Crystals of three elements, static permittivity and volume per atom

I ran PBE+D3(BJ) calculations in VASP for 12 crystals of three elements, and the table collects their static permittivity and volume per atom.

```
crystal   structure  static relative permittivity  volume per atom (Å³)
LiHO         P2_1/m                          17.9                   7.1
YScO3          P3m1                          22.3                  12.3
TiSnF8         Cmmm                          18.9                  13.2
CsNaF2         R-3m                           9.3                  19.3
GaAlP2         P3m1                          11.3                  20.2
WTeS            R3m                          15.9                  20.3
ScGaS3         P3m1                          12.1                  20.9
Cu2WS4        P-42m                           6.7                  20.9
LiCuBr2       P-4m2                           5.9                  21.9
BeBrCl         Pbam                           3.8                  24.5
Mg2Br3Cl         Cm                           6.0                  25.4
HfCdBr6          R3                           9.2                  31.1
```

On the whole, volume per atom falls as static permittivity rises in this table, with some exceptions. HfCdBr6 does not fit the trend. Compared with LiCuBr2, its static permittivity is higher (9.2 against 5.9), while its volume per atom is larger (31.1 Å³ against 21.9 Å³). Of all entries, YScO3 has the highest static permittivity, at 22.3, and BeBrCl has the lowest, at 3.8.